**Table of density of states near the Fermi level and distance to the site's neighbours: point defects in crystals that contain indium**

For 16 point defects in crystals that contain indium, unnamed-code calculations at the PBEsol level give the density of states near the Fermi level and distance to the site's neighbours shown below.

| crystal | crystal structure | defect | DOS within 0.4 eV of the Fermi level (states/eV per atom) | mean distance to neighbours (Å) |
|---|---|---|---|---|
| InCu3O2 | R-3m | Zn-doped, cell of 24 atoms | 0.179 | 1.974 |
| Sc3InN | Pm-3m | O-doped, cell of 40 atoms | 0.492 | 2.229 |
| Ti5In2CoN2 | I4/mmm | 20% Zr | 0.933 | 2.254 |
| Zr2InN | P6_3/mmc | P-doped, cell of 32 atoms | 0.410 | 2.422 |
| In5CuSe8 | F-43m | Co-doped, cell of 28 atoms | 0.248 | 2.430 |
| In5Bi2P3 | I-4m2 | 20% Si | 0.140 | 2.532 |
| In8As5N3 | I-4m2 | Te-doped, cell of 32 atoms | 0.140 | 2.774 |
| In7Pd3 | Im-3m | Pt-doped, cell of 40 atoms | 0.227 | 2.788 |
| InPd3 | I4/mmm | Mg-doped, cell of 32 atoms | 0.624 | 2.790 |
| InHg | R-3m | 4% Si, +2.4% biaxial strain in the (0001) plane | 0.399 | 2.796 |
| InPt7 | Fm-3m | Hg-doped, cell of 32 atoms | 1.014 | 2.810 |
| In3Pd2 | P-3m1 | Co-doped, cell of 30 atoms | 0.317 | 2.811 |
| Ti6AlInC2 | P4/mmm | Si-doped, cell of 40 atoms | 0.676 | 2.852 |
| InAgSe2 | R-3m | 7.14% Bi | 0.357 | 2.949 |
| LaInCu2 | Heusler | Pt-doped, cell of 32 atoms | 0.463 | 2.955 |
| Mg2AlIn | P2/m | Si-doped, cell of 32 atoms | 0.410 | 3.080 |

Sorting by distance to the site's neighbours leaves the density of states near the Fermi level without a clear pattern.